A table of electron affinity and surface energy for films with (10-10) faces

We look at 15 films with (10-10) faces in this table. The columns hold the electron affinity and surface energy. Every value was calculated with VASP using PBEsol.

```
crystal,crystal structure,film,electron affinity (eV),surface energy (J/m²)
Mg2ZnO3(10-10),P-3m1,7.8 Å,4.0,2.7
ScGaN2(10-10),R-3m,4.5 Å,3.0,2.3
ScAl2Ga3N6(10-10),P31m,9.7 Å,3.7,2.1
VAlC2(10-10),P6_3mc,8.6 Å,5.1,1.8
ZrSiC2(10-10),P6_3mc,5.7 Å,3.0,1.4
InN(10-10),wurtzite,15.3 Å,5.0,1.4
In6PN5(10-10),P31m,5.5 Å,4.4,1.4
Sr2MgH6(10-10),P-3m1,18.7 Å,1.2,0.7
NaSrAs(10-10),P-62m,20.2 Å,2.3,0.7
ZnSe(10-10),P6_3mc,10.4 Å,4.1,0.5
ZnS(10-10),wurtzite,6.6 Å,3.6,0.5
AlInCu2O4(10-10),P-3m1,13.3 Å,4.5,0.5
LuF3(10-10),P-3m1,13.4 Å,2.2,0.3
ZnBe3Cd2Te3Se3(10-10),P31m,18.3 Å,3.8,0.3
MgSn2Br6(10-10),P-31m,12.3 Å,4.0,0.2
```

Which crystal has the largest electron affinity? It is VAlC2(10-10), at 5.1 eV. The smallest belongs to Sr2MgH6(10-10), at 1.2 eV. Now compare surface energy and electron affinity. In this table there is no clear relation between them. Split the table in two. The 3 crystals that contain indium have a mean electron affinity of 4.6 eV. The others have a mean of 3.3 eV.